We ran PW91 calculations in GPAW 26.7.0 on 11 crystals that contain silicon, and what you see in the table are the resulting band gaps. The structures weren't relaxed again. They had been relaxed with PBEsol before. The mean atomic mass column is just worked out from the formula of each crystal.

| crystal | structure | band gap (eV) | mean atomic mass (u) |
|---|---|---|---|
| HfTaSi | Pnma | 0.000 | 129.2 |
| NiPtSiGe | Pmc2_1 | 0.000 | 88.6 |
| Mn3Ga2Co6Si | I4/mmm | 0.000 | 57.2 |
| ZrPtSi2 | Pmn2_1 | 0.000 | 85.6 |
| VSiGe | Fdd2 | 0.000 | 50.6 |
| ZrSiC2 | P6_3mc | 0.828 | 35.8 |
| In8SiGeO16 | P-1 | 1.165 | 49.0 |
| SiSe2 | P3_121 | 1.489 | 62.0 |
| Hf2SiGeO8 | P3m1 | 3.709 | 48.8 |
| Si3N4 | I-43d | 4.125 | 20.0 |
| SiO2 | P4_32_12 | 6.117 | 20.0 |

Averaged over the 3 crystals that contain oxygen, the band gap is 3.664 eV, while the others come to 0.805 eV. Now compare band gap with mean atomic mass: crystals with a larger band gap mostly have a lower mean atomic mass. Against the trend, SiSe2 has a larger band gap than VSiGe, 1.489 eV against 0.000 eV, and a mean atomic mass that is higher, 62.0 u against 50.6 u.